## Crystals with the cubic Laves structure that contain tantalum: density and lattice parameter a

Below are the density and lattice parameter a of 6 crystals with the cubic Laves structure that contain tantalum. They were calculated with PET-MAD-S 1.6. The program was UPET 0.3.1. The formula of each crystal gives its mean atomic mass. No calculation is involved in that value.

| crystal | density (g/cm³) | mean atomic mass (u) | a (Å) |
|---|---|---|---|
| HfTa2 | 14.75 | 180 | 7.866 |
| TaV2 | 10.50 | 94 | 7.100 |
| TaNb2 | 11.04 | 122 | 7.614 |
| TaBe2 | 9.66 | 66 | 6.493 |
| TaZn2 | 11.88 | 104 | 7.037 |
| TaRu2 | 13.87 | 128 | 7.159 |

The table shows a tendency. The lattice parameter a mostly grows with the mean atomic mass. Compare TaZn2 with TaV2. The mean atomic mass is higher for TaZn2 (104 u against 94 u). The lattice parameter a is smaller for TaZn2 (7.037 Å against 7.100 Å). This runs against the tendency. No crystal in the table has a lattice parameter a above that of HfTa2, which is 7.866 Å. None has a lattice parameter a below that of TaBe2, which is 6.493 Å.